We calculate the density and lattice parameter a of 14 crystals of the Cu3Au type with PBEsol, using Quantum ESPRESSO, and collect the results below. We take the mean atomic mass from the formula. It is not a calculation result.

```
crystal  density (g/cm³)   a (Å)  mean atomic mass (u)
FeCo3                9.1  3.4885                 58.16
AlCu3                7.6  3.6304                 54.41
Co3Au               12.8  3.6471                 93.44
Al3Co                4.4  3.7609                 34.97
V3Pd                 8.0  3.7782                 64.81
VIr3                19.1  3.7941                156.90
Ru3Mo               12.0  3.8067                 99.79
HfRu3               13.5  3.8990                120.42
CuAg3               10.4  3.9487                 96.79
CdPt3               18.4  3.9765                174.41
HfAl3                6.5  4.0543                 64.86
NbCd3                9.5  4.2256                107.53
In3Pd                9.1  4.3454                112.72
Sr3La                3.6  5.7071                100.44
```

The density ranges from 3.6 g/cm³ for Sr3La up to 19.1 g/cm³ for VIr3. A higher density usually goes with a higher mean atomic mass in this set. The trend fails for FeCo3 against Sr3La: FeCo3 leads in density (9.1 g/cm³ against 3.6 g/cm³), but its mean atomic mass is lower (58.16 u against 100.44 u). The larger volume per atom of Sr3La explains why it is less dense than FeCo3 despite its heavier atoms. Each atom of Sr3La occupies 46.5 Å³, compared with 10.6 Å³ in FeCo3, and density is mean atomic mass divided by volume per atom. Splitting the table, the 3 crystals that contain aluminium give a mean density of 6.2 g/cm³, the remaining ones 11.4 g/cm³.